Below are the calculated volume per atom and lattice parameter c of 12 crystals of space group R3. All values come from PBE+D3(BJ) calculations in Quantum ESPRESSO 7.5.

| crystal | volume per atom (Å³) | c (Å) |
|---|---|---|
| SnPbCl6 | 29.40 | 16.969 |
| ZnCdP2O6 | 14.96 | 17.298 |
| ZnPO3 | 14.49 | 17.488 |
| Sn3Se4S2 | 24.49 | 17.760 |
| SnPbBr6 | 34.06 | 18.169 |
| CdGeBr6 | 29.46 | 18.316 |
| CdPO3 | 16.86 | 18.545 |
| CdSnBr6 | 31.21 | 18.742 |
| SnPbI6 | 40.76 | 19.778 |
| LaAsI6 | 40.94 | 20.138 |
| SbAsI6 | 38.25 | 20.151 |
| BiSbI6 | 41.22 | 20.539 |

In this set, ZnPO3 has the smallest volume per atom, 14.49 Å³, and BiSbI6 the largest, 41.22 Å³. The lattice parameter c and the volume per atom tend to rise together: a larger lattice parameter c usually comes with a larger volume per atom. The tendency fails for ZnPO3 and SnPbCl6. Although ZnPO3 has the larger lattice parameter c, 17.488 Å against 16.969 Å, its volume per atom of 14.49 Å³ is smaller than the 29.40 Å³ of SnPbCl6. A mean volume per atom of 15.44 Å³ is found for the 3 crystals that contain oxygen, against 34.42 Å³ for the remaining ones.